### Table of ionisation energy, minimum direct gap, effective hole mass and electron affinity for sheets that contain bismuth

Here we list ionisation energy, minimum direct gap, effective hole mass and electron affinity for 8 sheets that contain bismuth. The calculations used r2SCAN+D3(BJ) and were run in VASP.

```json
[
  {"crystal": "BiI3", "form": "single layer", "ionisation energy (eV)": 6.763, "minimum direct gap (eV)": 3.06, "hole mass (mₑ)": 1.56, "electron affinity (eV)": 3.84},
  {"crystal": "BiSbTe2Se", "form": "3 layers", "ionisation energy (eV)": 5.019, "minimum direct gap (eV)": 0.55, "hole mass (mₑ)": 1.21, "electron affinity (eV)": 4.46},
  {"crystal": "Bi2Sb2Te5S", "form": "single layer", "ionisation energy (eV)": 5.220, "minimum direct gap (eV)": 1.16, "hole mass (mₑ)": 0.46, "electron affinity (eV)": 4.34},
  {"crystal": "Bi2Te3", "form": "3 layers", "ionisation energy (eV)": 5.204, "minimum direct gap (eV)": 0.81, "hole mass (mₑ)": 0.42, "electron affinity (eV)": 4.39},
  {"crystal": "Bi2Te2Se", "form": "3 layers", "ionisation energy (eV)": 5.281, "minimum direct gap (eV)": 0.71, "hole mass (mₑ)": 1.15, "electron affinity (eV)": 4.57},
  {"crystal": "Bi3SbTe6", "form": "single layer", "ionisation energy (eV)": 5.413, "minimum direct gap (eV)": 1.32, "hole mass (mₑ)": 0.52, "electron affinity (eV)": 4.27},
  {"crystal": "Bi2Te2S", "form": "single layer", "ionisation energy (eV)": 5.649, "minimum direct gap (eV)": 1.52, "hole mass (mₑ)": 0.35, "electron affinity (eV)": 4.42},
  {"crystal": "LuBiS2O", "form": "2 layers", "ionisation energy (eV)": 4.897, "minimum direct gap (eV)": 0.77, "hole mass (mₑ)": 0.09, "electron affinity (eV)": 4.12}
]
```

In most cases, the minimum direct gap is larger where the ionisation energy is higher. This is a tendency, not a rule. One exception is Bi2Te2Se. It has a higher ionisation energy than Bi2Te3 (5.281 eV against 5.204 eV), but its minimum direct gap is smaller (0.71 eV against 0.81 eV). The minimum direct gap is largest for BiI3 and smallest for BiSbTe2Se. The values are 3.06 eV and 0.55 eV.